The table below lists the maximum gap near the Fermi level and distance to the site's neighbours of 18 point defects in crystals that contain silicon, as calculated with r2SCAN in VASP 6.6.1.

```
crystal     crystal structure                      defect  max. gap near the Fermi level (eV)  mean distance to neighbours (Å)
Mg2Si            antifluorite  Ag-doped, cell of 48 atoms                                0.47                             2.77
MgGa2SiN4               I-42m  In-doped, cell of 40 atoms                                3.10                             2.12
Si3Ge                    P3m1  As-doped, cell of 36 atoms                                0.49                             2.46
Zn4Si3GeN8                P-4  Al-doped, cell of 32 atoms                                3.30                             1.92
Si5Ge3                     Pm  As-doped, cell of 32 atoms                                0.72                             2.45
CdSiAs2                 I-42d  Zn-doped, cell of 32 atoms                                1.12                             2.52
Si2GeSnO8                  Pm                      25% Al                                3.16                             1.90
SiGe2                   I-4m2                    12.5% Sb                                0.61                             2.61
Si5Ge9                    R3m  Al-doped, cell of 42 atoms                                0.38                             2.44
SiGe2Sn3N8                 Pm                     16.7% V                                1.13                             1.87
SiO2                   P3_221  Fe-doped, cell of 27 atoms                                2.68                             1.76
SiSn              zinc blende  Sb-doped, cell of 32 atoms                                0.50                             2.65
SiGe5N8                   I-4  In-doped, cell of 28 atoms                                1.75                             2.09
Si3Ge5Sn2                  C2                       20% C                                0.51                             2.09
Si3Ge5                   Pmm2  As-doped, cell of 32 atoms                                0.45                             2.50
Si                    diamond  Bi-doped, cell of 54 atoms                                0.67                             2.62
ZnSiAs2                 I-42d                      25% Ga                                1.35                             2.43
Si5SnN8                    Pm   B-doped, cell of 28 atoms                                2.71                             1.68
```

Taken as a whole, the data suggest that a larger distance to the site's neighbours is usually accompanied by a smaller maximum gap near the Fermi level. The tendency does not hold for Bi-doped Si and Al-doped Si5Ge9. With a distance to the site's neighbours of 2.62 Å, Bi-doped Si exceeds Al-doped Si5Ge9 (2.44 Å) in this respect, but its maximum gap near the Fermi level of 0.67 eV is larger than that of Al-doped Si5Ge9, which is 0.38 eV. For the subset of 5 crystals that contain nitrogen, the average distance to the site's neighbours amounts to 1.94 Å, whereas the other crystals give an average of 2.40 Å. At the upper end of the distance to the site's neighbours values stands Ag-doped Mg2Si, with 2.77 Å. At the lower end stands B-doped Si5SnN8, with 1.68 Å.